Calculated values of minimum direct gaps for 6 crystals that contain tin follow. Method: PBE, program: Elk 10.4.9. Structures were relaxed beforehand with PBE+D3(BJ). Unlike the other columns, mean atomic mass follows directly from the formula.

```
crystal      structure  minimum direct gap (eV)  mean atomic mass (u)
SnS2         CdI2 type                      1.7                  60.9
Sn2Se3S             Pm                      0.7                  84.4
SnS2             I-42d                      1.6                  60.9
SnSe2        CdI2 type                      0.8                  92.2
SnF4            I4/mmm                      3.4                  38.9
Zr2Hf2SnS10      P-3m1                      1.4                  65.2
```

As a rule, the entries with larger minimum direct gaps show lower mean atomic masses. Compare SnSe2 with Sn2Se3S: minimum direct gap 0.8 eV and 0.7 eV, mean atomic mass 92.2 u and 84.4 u. Here the larger minimum direct gap comes with the higher mean atomic mass. SnF4 has the largest minimum direct gap in the table, 3.4 eV, and Sn2Se3S the smallest, 0.7 eV.